### A table of band gap and electron affinity for single layers

The table below lists the band gap and electron affinity of 12 single layers, all calculated with LDA in SIESTA.

| crystal | band gap (eV) | electron affinity (eV) |
|---|---|---|
| AlBN2 | 4.032 | 1.8 |
| TlF | 3.459 | 2.4 |
| Ga3Se2S | 2.341 | 3.7 |
| ScBiS3 | 1.940 | 4.7 |
| InF | 1.670 | 3.1 |
| VReS4 | 1.368 | 4.5 |
| Zn3SiPb2Cl18 | 1.299 | 6.5 |
| In2Te5 | 1.080 | 4.0 |
| HfSn2S6 | 0.785 | 5.9 |
| ZrSn2S6 | 0.745 | 6.0 |
| MnBi2Te4 | 0.497 | 4.4 |
| TiSn2S6 | 0.407 | 6.0 |

In most cases, the crystals with a larger band gap show a smaller electron affinity. Exceptions exist. For Zn3SiPb2Cl18, the band gap is 1.299 eV and the electron affinity 6.5 eV, for MnBi2Te4 they are 0.497 eV and 4.4 eV, so the band gap of Zn3SiPb2Cl18 is larger while its electron affinity is larger. ScBiS3 also breaks the pattern relative to In2Te5. With 1.940 eV, its band gap is larger than the 1.080 eV of In2Te5, while its electron affinity is larger, at 4.7 eV compared with 4.0 eV. The largest electron affinity in the table belongs to Zn3SiPb2Cl18 (6.5 eV). The smallest electron affinity belongs to AlBN2 (1.8 eV).